Distance to the site's neighbours, change in volume per atom and gap between filled and empty levels for selenium-doped crystals

The table lists distance to the site's neighbours, change in volume per atom and gap between filled and empty levels for 8 selenium-doped crystals, calculated with rev-vdW-DF2 in VASP.

```
crystal    crystal structure                      defect  mean distance to neighbours (Å)  change in volume (%)  gap between filled and empty levels (eV)
Mo4Te5S3                  Pm  Se-doped, cell of 24 atoms                             2.54                  0.76                                       0.5
BiI                     C2/m  Se-doped, cell of 24 atoms                             2.77                 -2.36                                       0.0
Ge3N4                 P6_3/m  Se-doped, cell of 42 atoms                             2.01                  0.38                                       1.0
BiSI                    Pnma  Se-doped, cell of 24 atoms                             2.94                 -1.74                                       0.1
BiSBr                   Pnma  Se-doped, cell of 24 atoms                             2.94                 -0.47                                       0.2
SbSI                    Pnma  Se-doped, cell of 24 atoms                             2.79                 -1.63                                       0.0
Sb2Te3                  R-3m  Se-doped, cell of 35 atoms                             2.84                 -0.79                                       0.1
Ge4SnTe4S                R3m  Se-doped, cell of 30 atoms                             2.94                 -0.98                                       0.6
```

Mean gap between filled and empty levels: 0.0 eV for the 3 crystals that contain iodine, 0.5 eV for the rest. Crystals with a larger gap between filled and empty levels mostly have a larger change in volume per atom as well. Compare Se-doped Ge4SnTe4S with Se-doped BiSBr. With 0.6 eV, Se-doped Ge4SnTe4S has the larger gap between filled and empty levels (against 0.2 eV), yet its change in volume per atom of -0.98 % is smaller than the -0.47 % of Se-doped BiSBr.